## Table of formation energy, volume per atom and net spin moment per atom outside the frozen 4f shells for crystals that contain manganese

The table lists the formation energy, volume per atom and net spin moment per atom outside the frozen 4f shells of 9 crystals that contain manganese, calculated with PBE in VASP 6.6.1.

```
crystal        structure  formation energy (eV/atom)  volume per atom (Å³)  net moment per atom, without frozen 4f (μB)
HoMnAl4             Cmcm                      -0.299                 17.82                                         0.00
SmMnP               Cmcm                      -0.754                 19.24                                         0.00
SrDy2MnS5         I4/mcm                      -1.980                 21.77                                         0.00
Tb2Mn6P5          I4/mmm                      -0.792                 14.16                                         0.00
ErMn4Al8          I4/mmm                      -0.348                 15.00                                         0.00
Nd3Mn8Ge4         P6_3mc                      -0.300                 16.93                                         0.28
DyMn2PC             Cmcm                      -0.708                 13.04                                         0.42
Dy2Mn9Cr3Ge12         P2                      -0.268                 14.57                                         0.75
HoY2Mn8Ge6          Fmmm                      -0.279                 16.55                                         0.96
```

The formation energy and the net spin moment per atom outside the frozen 4f shells tend to rise together. HoMnAl4 and DyMn2PC go against this: HoMnAl4 has the higher formation energy (-0.299 eV/atom against -0.708 eV/atom), yet its net spin moment per atom outside the frozen 4f shells is smaller (0.00 μB against 0.42 μB). Averaged over the 3 crystals that contain germanium, the formation energy is -0.282 eV/atom, against -0.814 eV/atom for the rest. The extremes of formation energy are Dy2Mn9Cr3Ge12 with -0.268 eV/atom and SrDy2MnS5 with -1.980 eV/atom.